We calculated the formation energy and lattice parameter c of 11 crystals of space group Pmc2_1 that contain silicon. The method was PET-MAD-S 1.6, and the program was UPET 0.3.1. The mean atomic mass comes from the formula alone, not from the calculations.

```
crystal,formation energy (eV/atom),mean atomic mass (u),c (Å)
Pt2SiPb,-0.40,156.4,5.298
ZrTa3Si2,-0.65,115.0,6.306
HfPtSi2,-0.57,107.4,5.958
PdPtSi2,-0.61,89.4,5.631
ZrTaSi2,-0.72,82.1,6.777
HfTiSiC,-0.44,66.6,6.596
ZrPdSi2,-0.51,63.5,5.976
HfTi3Si4,-0.80,54.3,6.722
TiPdSi2,-0.48,52.6,6.250
ZrVSi2,-0.59,49.6,6.651
ZrTiSi2,-0.86,48.8,6.903
```

The lattice parameter c ranges from 5.298 Å for Pt2SiPb to 6.903 Å for ZrTiSi2. The formation energy and the lattice parameter c tend to move in opposite ways. A higher formation energy usually comes with a smaller lattice parameter c. Among the departures from this tendency is HfTiSiC. Its formation energy of −0.44 eV/atom exceeds the −0.61 eV/atom of PdPtSi2, whereas its lattice parameter c (6.596 Å) is larger than the 5.631 Å found for PdPtSi2.